Each of the 11 films with (110) faces in the table was calculated with PET-OMAD-S in UPET, and the columns give the resulting mean nearest-neighbour distance and surface energy.

| crystal | crystal structure | film | mean nearest-neighbour distance (Å) | surface energy (J/m²) |
|---|---|---|---|---|
| Rb2NiF6(110) | Fm-3m | 11.9 Å | 2.0341 | 0.17 |
| CsLiCrO4(110) | F-43m | 14.5 Å | 1.8799 | 0.30 |
| In2Ge(110) | antifluorite | 9.5 Å | 2.8967 | 0.38 |
| In(110) | fcc | 9.8 Å | 3.1780 | 0.47 |
| Ga2InAs3(110) | Cmc2_1 | 12.0 Å | 2.4609 | 0.51 |
| Mg2Si(110) | antifluorite | 11.2 Å | 2.7085 | 0.89 |
| CuAu(110) | P4/mmm | 8.2 Å | 2.6385 | 1.42 |
| TiNbSi4(110) | F222 | 4.2 Å | 2.4658 | 1.94 |
| V3GeN(110) | Cmcm | 11.5 Å | 2.0444 | 2.34 |
| MgO(110) | rock salt | 7.5 Å | 2.0463 | 2.35 |
| TaP(110) | I4_1md | 7.1 Å | 2.4519 | 2.57 |

Sorting by mean nearest-neighbour distance gives no clear order in surface energy. The mean nearest-neighbour distance ranges from 1.8799 Å for CsLiCrO4(110) to 3.1780 Å for In(110). In mean nearest-neighbour distance, Ga2InAs3(110) and TaP(110) are close, at 2.4609 Å and 2.4519 Å, yet in surface energy they are well apart, at 0.51 J/m² and 2.57 J/m².